## Crystals of space group P4/mbm that contain boron, density and lattice parameter a

Table of density and lattice parameter a for 8 crystals of space group P4/mbm that contain boron. The calculations were done in MACE 0.3.16 with MACE-MPA-0.

\begin{tabular}{lrr}
\hline
crystal & density (g/cm³) & a (Å) \\
\hline
NiPdB & 9.287 & 5.228 \\
MnCr2B2 & 6.794 & 5.499 \\
MnMo2B2 & 8.500 & 5.730 \\
MnW2B2 & 14.098 & 5.745 \\
Nb2MnB2 & 7.674 & 5.864 \\
Mo3B2 & 8.985 & 5.978 \\
Zr2FeB2 & 6.831 & 6.075 \\
Nb3B2 & 7.785 & 6.217 \\
\hline
\end{tabular}

Lattice parameter a and density look unrelated in this set, at least as far as we can tell from the table. With lattice parameter a values of 5.730 Å and 5.745 Å, MnMo2B2 and MnW2B2 are almost level, yet their densities differ clearly (8.500 g/cm³ against 14.098 g/cm³).